## Work function and mean nearest-neighbour distance in a set of films with (111) faces

Using GPAW 26.7.0 with PBE, the work function and mean nearest-neighbour distance of 19 films with (111) faces were calculated, and they are listed in the following table.

```
crystal         crystal structure                               film  work function (eV)  mean nearest-neighbour distance (Å)
VCo2Si3(111)                    –             12 Å, V at the surface                 3.3                                 2.32
Ir2P(111)            antifluorite                              9.7 Å                 4.9                                 2.40
NiAs2(111)                      –            10 Å, As at the surface                 4.8                                 2.51
Ni3Bi2As4(111)                  –            10 Å, Bi at the surface                 4.0                                 2.55
CuAu(111)                       –             8 Å, Au at the surface                 4.9                                 2.55
Cu3Pt(111)             Cu3Au type                              4.3 Å                 5.0                                 2.58
AlCu3(111)             Cu3Au type                              8.5 Å                 4.7                                 2.59
AlInCu6(111)                    –             8 Å, In at the surface                 4.4                                 2.59
Al3Ni(111)             Cu3Au type                              8.9 Å                 4.1                                 2.61
Sn3Cl(111)                      –  12 Å, H-capped, Cl at the surface                 6.2                                 2.61
LiZn(111)                       –            14 Å, Li at the surface                 2.9                                 2.63
Rh(111)                       fcc                              8.7 Å                 5.1                                 2.69
ScPt3(111)             Cu3Au type                              4.6 Å                 4.8                                 2.76
Pd(111)                       fcc                             11.4 Å                 5.2                                 2.78
In2Pt(111)           antifluorite                              7.5 Å                 4.1                                 2.79
Ti3Ag(111)             Cu3Au type                              9.5 Å                 4.2                                 2.83
Mg4In2Sn3(111)                  –            12 Å, In at the surface                 4.0                                 2.97
Mg2Zr9Al(111)                   –             8 Å, Mg at the surface                 4.1                                 3.00
Sr3Ca(111)                      –            14 Å, Ca at the surface                 2.7                                 4.06
```

The work function of Sn3Cl(111), 6.2 eV, is the largest value in the table, and that of Sr3Ca(111), 2.7 eV, is the smallest. For these crystals, knowing the mean nearest-neighbour distance says little about the work function.